### Fermi velocity, density of states near the Fermi level and volume per atom for crystals that contain indium

The table holds calculated Fermi velocity, density of states near the Fermi level and volume per atom. It covers 11 crystals that contain indium. The method is r2SCAN, and the program is the unnamed code.

| crystal | mean Fermi velocity (×10⁵ m/s) | DOS within 0.2 eV of the Fermi level (states/eV per atom) | volume per atom (Å³) |
|---|---|---|---|
| InBiS2 (P-6m2) | 4.1 | 0.2 | 28.8 |
| GaInSb2 (R-3m) | 9.1 | 0.6 | 25.9 |
| InAgSn (R3m) | 10.6 | 0.4 | 23.4 |
| ZrIn (P4/nmm) | 3.2 | 1.2 | 23.2 |
| LiInSn (half-Heusler) | 11.4 | 0.4 | 22.8 |
| InAuPtSn (P3m1) | 9.0 | 0.4 | 21.4 |
| InP (NiAs type) | 6.4 | 0.3 | 21.1 |
| LiInAuSn (F-43m) | 9.2 | 0.4 | 20.4 |
| ScInP2 (P4/mmm) | 5.5 | 0.3 | 20.0 |
| Al3In (I4/mmm) | 14.9 | 0.4 | 18.5 |
| InPd3 (Cu3Au type) | 3.8 | 0.7 | 16.0 |

The volume per atom ranges from 16.0 Å³ for InPd3 to 28.8 Å³ for InBiS2. Knowing the volume per atom of a crystal here says little about its density of states near the Fermi level.